Data for crystals of three elements: calculated degree of spin polarisation near the Fermi level, maximum atomic spin moment and volume per atom

The following data cover 6 crystals of three elements. For each, the table gives the degree of spin polarisation near the Fermi level, maximum atomic spin moment and volume per atom, calculated with PBEsol in VASP.

| crystal | structure | degree of spin polarisation (%) | max. spin moment of an atom (μB) | volume per atom (Å³) |
|---|---|---|---|---|
| CoNi6Pt | P4/mmm | 70 | 1.8 | 11.04 |
| MnCoAs4 | P2/m | 59 | 0.6 | 15.00 |
| TbLuFe4 | F-43m | 53 | 6.1 | 14.52 |
| Cu3BiO4 | I-42m | 33 | 0.2 | 11.54 |
| TiTlNi | P-62m | 29 | 0.2 | 15.91 |
| LaGdNi4 | F-43m | 10 | 6.8 | 15.29 |

Among these crystals the volume per atom is largest for TiTlNi and smallest for CoNi6Pt, with values of 15.91 Å³ and 11.04 Å³. As a rule, crystals with a higher degree of spin polarisation near the Fermi level have a smaller volume per atom, though the tendency is not strict. MnCoAs4 and Cu3BiO4 show an exception. The degree of spin polarisation near the Fermi level is higher for MnCoAs4 (59 %, against 33 % for Cu3BiO4), yet the volume per atom of MnCoAs4 is larger: 15.00 Å³ against 11.54 Å³.